I ran PBE calculations in GPAW 26.7.0 on 8 films with (010) faces to get their mean nearest-neighbour distance and density of states near the Fermi level. The table gives the results.

```
crystal          crystal structure                     film  mean nearest-neighbour distance (Å)  DOS within 0.2 eV of the Fermi level (states/eV per atom)
TiAlAs(010)                   Fdd2                   11.1 Å                                 2.63                                                       0.70
W3Si5Ge(010)                  Imm2                    4.9 Å                                 2.49                                                       0.52
TiWSi2(010)                  P-6m2                    4.5 Å                                 2.52                                                       1.00
Ni2SiGe(010)                Pmn2_1                    5.4 Å                                 2.35                                                       0.81
Ca2ZnPt(010)                  Amm2                    4.2 Å                                 2.70                                                       0.38
ZnGa4PtGe4(010)                  –  12 Å, Ge at the surface                                 2.62                                                       0.43
TiPdSi2(010)                P2_1/m                    3.5 Å                                 2.46                                                       0.74
MoGe2(010)                    Pnma                    5.2 Å                                 2.53                                                       0.52
```

The highest density of states near the Fermi level here belongs to TiWSi2(010), at 1.00 states/eV per atom. At the other end is Ca2ZnPt(010), with 0.38 states/eV per atom. On the whole, the mean nearest-neighbour distance is smaller where the density of states near the Fermi level is higher. TiWSi2(010) does not fit this: its density of states near the Fermi level is higher than that of TiPdSi2(010) (1.00 states/eV per atom against 0.74 states/eV per atom), yet its mean nearest-neighbour distance is larger (2.52 Å against 2.46 Å). Averaged over the 3 crystals that contain titanium, the density of states near the Fermi level is 0.81 states/eV per atom. For the rest it is 0.53 states/eV per atom.